### Calculated net spin moments per atom for crystals of four elements

For 12 crystals of four elements, the table reports the net spin moments per atom, computed at the PBE level in SIESTA 5.4.2. Before the present calculations, each structure was relaxed with PBEsol. Mean atomic masses are included for reference. They follow from the formula of each crystal.

\begin{tabular}{lrrr}
\hline
crystal & structure & net moment per atom (μB) & mean atomic mass (u) \\
\hline
HfTiV2O8 & Cm & 0.167 & 38.0 \\
MnCd2SiO6 & Fm-3m & 0.300 & 40.4 \\
FeNi3Ir3Ge & P4mm & 0.461 & 110.2 \\
FeCo2Ni4Au & Pmm2 & 1.059 & 75.7 \\
CaLaCo2O6 & Fm-3m & 0.392 & 39.3 \\
Sr2VFeO6 & P4/mmm & 0.315 & 37.8 \\
Na5NiSO2 & P4/mmm & 0.111 & 26.4 \\
La2TiFeO6 & R-3 & 0.400 & 47.8 \\
ZrTi2NbO8 & I-4m2 & 0.067 & 34.0 \\
La2AlRuO6 & Fm-3m & 0.087 & 50.2 \\
MnCo4Ni2Pt & I4/mmm & 1.403 & 75.4 \\
InCoCuAg & P3m1 & 0.379 & 86.3 \\
\hline
\end{tabular}

MnCo4Ni2Pt shows the largest net spin moment per atom in the set, 1.403 μB, while ZrTi2NbO8 shows the smallest, 0.067 μB. Crystals with a larger net spin moment per atom tend to have a higher mean atomic mass as well, although the relation is not strict. Sr2VFeO6 and La2AlRuO6 run against the tendency: with a net spin moment per atom of 0.315 μB against 0.087 μB, Sr2VFeO6 has the larger net spin moment per atom, whereas its mean atomic mass, 37.8 u against 50.2 u, is lower. La2TiFeO6 and InCoCuAg also do not follow the tendency. The net spin moment per atom of La2TiFeO6 is 0.400 μB and that of InCoCuAg is 0.379 μB, so La2TiFeO6 has the larger net spin moment per atom. Its mean atomic mass, however, is 47.8 u, which is lower than the 86.3 u of InCoCuAg. Averaged over the 8 crystals that contain oxygen, the net spin moment per atom is 0.230 μB, while the remaining crystals average 0.826 μB.